The table below lists the Fermi velocity, maximum zone-centre phonon frequency without LO shift, lattice parameter a and formation energy of 8 crystals with the antifluorite structure, all of which were calculated with PBEsol in SIESTA 5.4.2.

| crystal | mean Fermi velocity (×10⁵ m/s) | max. phonon at Γ, no LO shift (cm⁻¹) | a (Å) | formation energy (eV/atom) |
|---|---|---|---|---|
| Mg2Sb | 7.4 | 190.3 | 6.902 | -0.12 |
| In2Ag | 12.7 | 139.0 | 6.583 | 0.01 |
| In2Pd | 11.7 | 155.9 | 6.389 | -0.39 |
| In2Rh | 8.4 | 167.8 | 6.313 | -0.26 |
| Mg2Pt | 10.0 | 290.6 | 6.223 | -0.50 |
| Al2Au | 11.1 | 268.5 | 6.033 | -0.40 |
| V2Ni | 2.5 | 237.8 | 5.520 | 0.53 |
| Fe2Ni | 2.7 | 291.0 | 5.384 | 0.62 |

The maximum zone-centre phonon frequency without LO shift and the lattice parameter a appear to be inversely linked, since a higher maximum zone-centre phonon frequency without LO shift generally comes with a smaller lattice parameter a in this set. One exception can be seen when comparing Mg2Sb with In2Pd. Although Mg2Sb has the higher maximum zone-centre phonon frequency without LO shift (190.3 cm⁻¹ against 155.9 cm⁻¹), its lattice parameter a of 6.902 Å is larger than that of In2Pd, which is 6.389 Å. Among the 3 crystals that contain indium, the maximum zone-centre phonon frequency without LO shift averages 154.2 cm⁻¹, whereas the other crystals average 255.6 cm⁻¹.